Below are 17 crystals that contain aluminium with their formation energy, mean nearest-neighbour distance and band gap. All values were calculated with r2SCAN using VASP 6.6.1.

```
crystal,structure,formation energy (eV/atom),mean nearest-neighbour distance (Å),band gap (eV)
Al3Ni4,I4/mmm,-0.41,2.41,0.00
NbAl6W,P4/mmm,-0.32,2.70,0.00
AlGaIn2AsN3,Amm2,-0.24,2.07,0.00
TiAl4Co6Mo,I4/mmm,-0.38,2.46,0.00
AlGa3Au2,Pn-3m,-0.29,2.62,0.00
Cr3AlB4,Pmmm,-0.35,1.95,0.00
AlCoCu,half-Heusler,0.28,2.40,0.00
AlGa3As3N,P3m1,-0.29,2.26,0.00
HfNbAlN3,P3m1,-1.47,2.11,0.00
Al2In4SbAs3P2,P1,-0.42,2.49,0.76
AlGaSe3,C2/m,-0.77,2.43,0.79
Al4GaSb2As3,I-4m2,-0.44,2.53,1.05
AlCdNO,Pmc2_1,-1.52,1.92,1.15
AlSiP,P3m1,-0.44,2.33,1.28
NbAlPb2O6,Pmm2,-2.40,2.03,1.93
AlInPO5,P1,-2.48,1.68,3.54
Sc3Al4GaN8,Cm,-1.56,1.93,3.63
```

The formation energy ranges from -2.48 eV/atom for AlInPO5 up to 0.28 eV/atom for AlCoCu. In most cases, the crystals with a higher formation energy show a smaller band gap. Al2In4SbAs3P2 doesn't follow this tendency: its formation energy is higher than that of HfNbAlN3 (-0.42 eV/atom against -1.47 eV/atom), yet its band gap is larger (0.76 eV against 0.00 eV). On average, the formation energy is -2.13 eV/atom for the 3 crystals that contain oxygen and -0.51 eV/atom for the rest.